I ran vdW-DF-cx calculations in VASP for 14 films that contain oxygen and collected their minimum direct gap and electron affinity in the table below. Structure relaxation was done earlier, with PBEsol.

\begin{tabular}{lrrrr}
\hline
crystal & crystal structure & film & minimum direct gap (eV) & electron affinity (eV) \\
\hline
SiO2(100) & rutile & 6.3 Å & 4.779 & 4.13 \\
CsCNO(100) & Pnma & 11.7 Å & 4.021 & 1.85 \\
HfTiO4(100) & Pmn2\_1 & 7.8 Å & 3.904 & 3.56 \\
ZrO2(100) & P4\_2/nmc & 7.2 Å & 3.497 & 2.53 \\
SiGeO4(010) & P2\_1/c & 6.5 Å & 3.088 & 5.54 \\
ZrTiO4(010) & P2/c & 11.0 Å & 2.751 & 3.12 \\
TiO2(10-11) & P3\_221 & 3.9 Å & 2.654 & 4.83 \\
KLaTi2O6(100) & I-42m & 10.9 Å & 2.430 & 3.84 \\
SnSiO4(100) & P-42\_1m & 8.9 Å & 2.015 & 5.78 \\
TiGeO4(010) & Cmmm & 16.1 Å & 1.063 & 6.67 \\
SnO2(001) & rutile & 4.8 Å & 0.802 & 5.80 \\
LaBiO4(001) & – & 10 Å, O at the surface & 0.669 & 5.25 \\
Cu2O(111) & Pn-3m & 7.3 Å & 0.621 & 4.33 \\
La5Bi5S2O18(001) & – & 10 Å, S at the surface & 0.288 & 5.65 \\
\hline
\end{tabular}

As a rule in this table, a larger minimum direct gap goes together with a smaller electron affinity. An exception is SnSiO4(100): its minimum direct gap is larger than that of Cu2O(111) (2.015 eV against 0.621 eV), yet its electron affinity is larger (5.78 eV against 4.33 eV).